## A survey of band gap and mean nearest-neighbour distance in crystals of space group P6_3mc

For 9 crystals of space group P6_3mc we collect here the band gap and mean nearest-neighbour distance, obtained from calculations with LDA in SIESTA 5.4.2.

```
crystal,band gap (eV),mean nearest-neighbour distance (Å)
SiGeO4,4.195,1.63
LiSnN,0.882,2.19
BeHgS2,0.803,2.19
TiSeS,0.000,2.44
SiSn,0.364,2.58
CdPbSe2,0.948,2.68
HgTe,0.000,2.79
SnTeSe,0.000,2.93
SnTe2,0.000,2.99
```

As a rule, crystals with a larger mean nearest-neighbour distance tend to have a smaller band gap, though the tendency is not strict. A counterexample is provided by CdPbSe2 and BeHgS2. With a mean nearest-neighbour distance of 2.68 Å, CdPbSe2 lies above BeHgS2 at 2.19 Å, but its band gap, at 0.948 eV, is larger than the 0.803 eV found for BeHgS2. The 3 crystals that contain tellurium have a mean band gap of 0.000 eV, the others one of 1.199 eV.